Each of the 11 films with (001) faces that contain tungsten in the table was calculated with PET-MAD-S 1.6 using UPET 0.3.1, and the columns give their mean nearest-neighbour distance and surface energy.

```
crystal       crystal structure    film  mean nearest-neighbour distance (Å)  surface energy (J/m²)
TaW2(001)                  Fmmm   6.7 Å                               2.7443                  3.521
IrW(001)                   Pmma  19.4 Å                               2.7100                  2.769
ReW2(001)                  Fmmm  19.9 Å                               2.6749                  3.629
W(001)                      bcc   7.9 Å                               2.6678                  4.289
WGe2(001)                I4/mmm  16.4 Å                               2.6525                  1.327
Nb2WMo2(001)               C2/m   8.2 Å                               2.6227                  3.184
Ti2WGe6(001)               C222  13.4 Å                               2.6022                  1.413
WSiGe(001)                 C2/m   6.1 Å                               2.5890                  1.374
WSi2(001)                I4/mmm  15.6 Å                               2.5663                  2.195
GaW4S8(001)               F-43m   9.8 Å                               2.3167                  0.537
TiWO4(001)               P2_1/c   9.9 Å                               1.8859                  1.191
```

Of the crystals listed, W(001) has the highest surface energy, 4.289 J/m², and GaW4S8(001) the lowest, 0.537 J/m². There is a general tendency in the table for the mean nearest-neighbour distance to be larger when the surface energy is higher. The trend does not hold for WSi2(001) and WGe2(001). With 2.195 J/m², WSi2(001) has the higher surface energy (against 1.327 J/m² for WGe2(001)), but its mean nearest-neighbour distance is smaller: 2.5663 Å against 2.6525 Å.